The table lists the band gap and lattice parameter a of 13 crystals with the half-Heusler structure, calculated with r2SCAN in GPAW. The column of mean atomic mass is derived from the formula alone.

| crystal | band gap (eV) | a (Å) | mean atomic mass (u) |
|---|---|---|---|
| NiRuSi | 0.0 | 5.4795 | 63 |
| YPtP | 0.0 | 6.2792 | 105 |
| ZnAgP | 0.0 | 5.9658 | 68 |
| LiMgCd | 0.0 | 6.4556 | 48 |
| MgAuSb | 0.0 | 6.4819 | 114 |
| InCuPt | 0.0 | 5.9592 | 124 |
| HfPdPb | 0.4 | 6.4086 | 164 |
| HfNiSn | 0.5 | 6.0777 | 119 |
| TiNiSn | 0.5 | 5.9035 | 75 |
| ZrNiSn | 0.6 | 6.1129 | 90 |
| TiCoSb | 1.2 | 5.8515 | 76 |
| MnClF | 3.5 | 5.7943 | 36 |
| CaBrCl | 4.9 | 6.9215 | 52 |

CaBrCl has the largest lattice parameter a in the table at 6.9215 Å, while NiRuSi has the smallest at 5.4795 Å. The data give no clear link between the lattice parameter a and the mean atomic mass. LiMgCd (lattice parameter a 6.4556 Å, mean atomic mass 48 u) and HfPdPb (lattice parameter a 6.4086 Å, mean atomic mass 164 u) match in lattice parameter a but not in mean atomic mass.